Calculated elastic constant C44 and density of crystals that contain antimony

For 10 crystals that contain antimony, the elastic constant C44 and density were calculated with PBEsol, using Quantum ESPRESSO, and the results are collected in the following table.

```json
[
  {"crystal": "Ir2Sb (antifluorite)", "C44 (GPa)": 63.54, "density (g/cm³)": 15.5},
  {"crystal": "V3Sb (Pm-3n)", "C44 (GPa)": 74.61, "density (g/cm³)": 7.9},
  {"crystal": "TiNiSb (half-Heusler)", "C44 (GPa)": 63.66, "density (g/cm³)": 7.5},
  {"crystal": "BaSn2Sb2 (P-3m1)", "C44 (GPa)": 11.52, "density (g/cm³)": 6.0},
  {"crystal": "SnSb2O6 (P-31m)", "C44 (GPa)": 35.82, "density (g/cm³)": 5.9},
  {"crystal": "GaBSbAs (R3m)", "C44 (GPa)": 48.89, "density (g/cm³)": 5.7},
  {"crystal": "AlInSbP (P-4m2)", "C44 (GPa)": 36.69, "density (g/cm³)": 4.5},
  {"crystal": "Ca2SbF (P4/mmm)", "C44 (GPa)": 28.67, "density (g/cm³)": 3.8},
  {"crystal": "NaMgSb (P4/nmm)", "C44 (GPa)": 13.36, "density (g/cm³)": 3.5},
  {"crystal": "NaSbF6 (Fm-3m)", "C44 (GPa)": 3.89, "density (g/cm³)": 2.9}
]
```

The elastic constant C44 and the density are seen to rise together in most cases, so that crystals with a higher elastic constant C44 tend to show a higher density. Exceptions do occur. For AlInSbP, an elastic constant C44 of 36.69 GPa is found together with a density of 4.5 g/cm³, and for BaSn2Sb2, an elastic constant C44 of 11.52 GPa together with a density of 6.0 g/cm³. Thus AlInSbP has the higher elastic constant C44, but its density is lower. Of the crystals listed, V3Sb has the highest elastic constant C44 (74.61 GPa), while NaSbF6 has the lowest elastic constant C44 (3.89 GPa). If Ir2Sb is compared with TiNiSb, the values of elastic constant C44, 63.54 GPa and 63.66 GPa, are seen to be close, while those of density, 15.5 g/cm³ and 7.5 g/cm³, are not.